**Worked example: mean nearest-neighbour distance, transverse speed of sound and bulk modulus of elemental crystals**

The table below lists the mean nearest-neighbour distance, transverse speed of sound and bulk modulus of 9 elemental crystals, all calculated with rVV10 in VASP 6.6.1.

| crystal | structure | mean nearest-neighbour distance (Å) | transverse speed of sound (km/s) | bulk modulus (GPa) |
|---|---|---|---|---|
| Sn | diamond | 2.90 | 1.868 | 35 |
| Al | fcc | 2.85 | 3.515 | 79 |
| Si | diamond | 2.38 | 5.273 | 87 |
| Ag | fcc | 2.95 | 1.639 | 93 |
| Au | fcc | 2.98 | 0.964 | 131 |
| Ni | fcc | 2.50 | 3.199 | 191 |
| Pt | fcc | 2.84 | 1.558 | 226 |
| Tc | fcc | 2.76 | 3.466 | 285 |
| Re | fcc | 2.79 | 2.980 | 350 |

The transverse speed of sound ranges from 0.964 km/s for Au up to 5.273 km/s for Si. Here the mean nearest-neighbour distance and the transverse speed of sound tend to move in opposite directions. Not every pair follows this. Although Sn has a larger mean nearest-neighbour distance than Pt (2.90 Å against 2.84 Å), its transverse speed of sound is higher (1.868 km/s against 1.558 km/s). The mean nearest-neighbour distance is 2.85 Å for Al and 2.84 Å for Pt, nearly the same. The transverse speed of sound, however, is 3.515 km/s for the first and 1.558 km/s for the second.